Computed substitution energy, change in volume per atom and distance to the site's neighbours for point defects in crystals that contain silicon

This table gives calculated substitution energy, change in volume per atom and distance to the site's neighbours for 9 point defects in crystals that contain silicon. The calculations used PET-OMat-S and were run in UPET.

| crystal | crystal structure | defect | substitution energy (eV) | change in volume (%) | mean distance to neighbours (Å) |
|---|---|---|---|---|---|
| ZrTi3Si4 | Cmc2_1 | Al-doped, cell of 32 atoms | 0.8 | 0.80 | 2.657 |
| CoSi | P2_13 | Zn-doped, cell of 32 atoms | 1.0 | 0.77 | 2.578 |
| CoSi2 | fluorite | Cr-doped, cell of 24 atoms | 1.9 | 2.02 | 2.461 |
| Ta6Ni16Si7 | Fm-3m | Bi-doped, cell of 29 atoms | 4.6 | 4.11 | 2.459 |
| TaIrSi | Pnma | Ni-doped, cell of 24 atoms | 0.4 | -1.05 | 2.367 |
| TiSiC2 | Cm | P-doped, cell of 40 atoms | 0.7 | 2.47 | 2.257 |
| NbSiC2 | P6_3mc | Sc-doped, cell of 32 atoms | -0.6 | 0.69 | 2.186 |
| ZnCdSiGeO6 | R3 | Ga-doped, cell of 40 atoms | 0.1 | -2.42 | 2.169 |
| Si3SnO8 | P2/m | Sb-doped, cell of 48 atoms | 4.5 | 2.50 | 1.988 |

The highest substitution energy belongs to Bi-doped Ta6Ni16Si7 (4.6 eV), the lowest substitution energy to Sc-doped NbSiC2 (-0.6 eV). Ordering the crystals by rising change in volume per atom puts them roughly in order of rising substitution energy too. P-doped TiSiC2 and Zn-doped CoSi go against this. P-doped TiSiC2 has the larger change in volume per atom (2.47 % against 0.77 %), yet its substitution energy is lower (0.7 eV against 1.0 eV). P-doped TiSiC2 and Sb-doped Si3SnO8 are almost level in change in volume per atom, at 2.47 % and 2.50 %. In substitution energy they are well apart, at 0.7 eV and 4.5 eV.